This table contains calculated values of density, density of states near the Fermi level and volume per atom for 13 crystals that contain chromium. All calculations were done in VASP 6.6.1 using PBEsol.

```
crystal           structure  density (g/cm³)  DOS within 0.2 eV of the Fermi level (states/eV per atom)  volume per atom (Å³)
HfCrSiC                 R3m            8.749                                                       0.60                  12.8
Cr2C              CdI2 type            6.745                                                       0.72                   9.5
ZnCrFeNi               P4mm            7.938                                                       1.39                  12.1
MgCrO3     cubic perovskite            4.165                                                       0.71                   9.9
TiCr2MoC2              P4mm            7.073                                                       0.63                  10.6
CrW3MoN5               P3m1           13.208                                                       0.63                   9.7
CrMo2                 P-3m1            9.377                                                       0.96                  14.4
Cr6CoMo               P-6m2            8.219                                                       1.67                  11.8
CrSeO6               P4/mmm            4.040                                                       0.51                  11.7
CrP                P6_3/mmc            4.583                                                       0.83                  15.0
V2CrFe               P4/mmm            7.522                                                       0.64                  11.6
CrNi3                 P-6m2            8.987                                                       1.51                  10.5
Cr4AlGeC2             P-6m2            6.362                                                       0.89                  10.8
```

No clear relation between the volume per atom and the density of states near the Fermi level can be seen in this table.